Values of Fermi velocity and mean nearest-neighbour distance for 11 crystals that contain tungsten. They were calculated in VASP 6.6.1 with SCAN.

| crystal | mean Fermi velocity (×10⁵ m/s) | mean nearest-neighbour distance (Å) |
|---|---|---|
| TaWN2 (P3m1) | 2.8 | 1.960 |
| VWC2 (P-4m2) | 3.9 | 1.976 |
| WGeC2 (P-4m2) | 5.8 | 2.024 |
| W2SiC (Pmm2) | 3.6 | 2.275 |
| Pt2WMo (P4/mmm) | 4.8 | 2.683 |
| ReW (CsCl type) | 7.0 | 2.694 |
| RuW (WC type) | 5.5 | 2.710 |
| PtIrWMo (Pmm2) | 6.1 | 2.710 |
| Ru2WMo (P4/mmm) | 5.6 | 2.711 |
| WMo (Cmmm) | 8.6 | 2.728 |
| NbW (CsCl type) | 8.7 | 2.787 |

Fermi velocity ranges from 2.8 ×10⁵ m/s for TaWN2 to 8.7 ×10⁵ m/s for NbW. A higher Fermi velocity mostly goes with a larger mean nearest-neighbour distance in this table. Compare ReW with Ru2WMo. ReW has the higher Fermi velocity (7.0 ×10⁵ m/s against 5.6 ×10⁵ m/s), but its mean nearest-neighbour distance is smaller (2.694 Å against 2.711 Å). A further case runs against the trend. WGeC2 has a higher Fermi velocity than Pt2WMo (5.8 ×10⁵ m/s and 4.8 ×10⁵ m/s). Even so, the mean nearest-neighbour distance of WGeC2 is smaller than that of Pt2WMo (2.024 Å and 2.683 Å). Crystals that contain carbon number 3. On average their Fermi velocity is 4.4 ×10⁵ m/s. For the remaining crystals it is 6.1 ×10⁵ m/s.